Table of ionisation energy, electron affinity and minimum direct gap for films with (110) faces

Here we list 8 films with (110) faces together with their ionisation energy, electron affinity and minimum direct gap. The values are results of PBE+D3(BJ) calculations that we run in GPAW. We relax the crystal structures with LDA before these calculations.

```
crystal	crystal structure	film	ionisation energy (eV)	electron affinity (eV)	minimum direct gap (eV)
BeSe(110)	zinc blende	9.0 Å	5.9	1.7	4.43
SiO2(110)	rutile	11.8 Å	7.8	3.9	3.91
Si2N2O(110)	Cmc2_1	4.7 Å	6.6	3.1	3.68
MgO(110)	–	8 Å, Mg at the surface	5.4	2.6	3.09
SiS2(110)	I-42d	13.3 Å	6.7	4.3	2.42
ZnSnP2(110)	I-42d	7.9 Å	5.1	4.5	1.13
GaSb(110)	zinc blende	8.6 Å	4.5	3.9	1.10
Mg3Cd2O5(110)	–	8 Å, Cd at the surface	5.3	4.3	0.95
```

The table places BeSe(110) at one end of the minimum direct gap range, with 4.43 eV, and Mg3Cd2O5(110) at the other, with 0.95 eV. In most cases, a larger electron affinity goes together with a smaller minimum direct gap.

The tendency does not hold for SiO2(110) and MgO(110). With 3.9 eV against 2.6 eV, SiO2(110) has the larger electron affinity, yet its minimum direct gap (3.91 eV) is larger than that of MgO(110) (3.09 eV). The tendency also fails for SiS2(110) and GaSb(110). SiS2(110) reaches a larger electron affinity than GaSb(110), 4.3 eV against 3.9 eV, and still ends up with a larger minimum direct gap: 2.42 eV compared with 1.10 eV. Averaging the minimum direct gap gives 3.34 eV over the 3 crystals that contain silicon and 2.14 eV over the others.